We calculated the density, formation energy and volume per atom of 13 crystals of space group P3m1 with PET-OMat-S. The calculations were run in UPET. The results are in the table.

```
crystal      density (g/cm³)  formation energy (eV/atom)  volume per atom (Å³)
Fe2Co2NiPd               9.2                        0.06                  11.8
Ga6AsP5                  4.2                       -0.40                  21.4
TiWC                    10.7                       -0.50                  12.7
CoNiPI                   5.7                        0.01                  20.2
NiCuSn3                  7.7                        0.01                  20.6
InBAsP                   4.9                        0.14                  19.8
In4B4AsP3N4              5.2                       -0.14                  14.4
Mg4As2S                  2.4                       -0.56                  27.6
Al6CoIr3                 8.6                       -0.70                  15.3
Si2PbC3                  6.4                        0.54                  13.0
Cd4Hg2SeS5               5.6                       -0.46                  27.0
TaNb2VN4                 9.4                       -1.14                  10.5
Ga4SbAs3                 5.1                       -0.25                  25.4
```

The volume per atom is largest for Mg4As2S, at 27.6 Å³. It is smallest for TaNb2VN4, at 10.5 Å³. In most cases, a larger volume per atom goes with a lower density. There may be exceptions. The trend does not hold for NiCuSn3 and In4B4AsP3N4. NiCuSn3 has a volume per atom of 20.6 Å³ and In4B4AsP3N4 one of 14.4 Å³. Still, the density of NiCuSn3 is higher: 7.7 g/cm³ against 5.2 g/cm³. The atoms of NiCuSn3 take up more room than those of In4B4AsP3N4. Even so, NiCuSn3 is denser. This is because its atoms are heavier, with a mean mass of 95.67 u against 45.40 u. 5 crystals in the table contain arsenic. Their mean volume per atom is 21.7 Å³. The other crystals have a mean volume per atom of 16.4 Å³.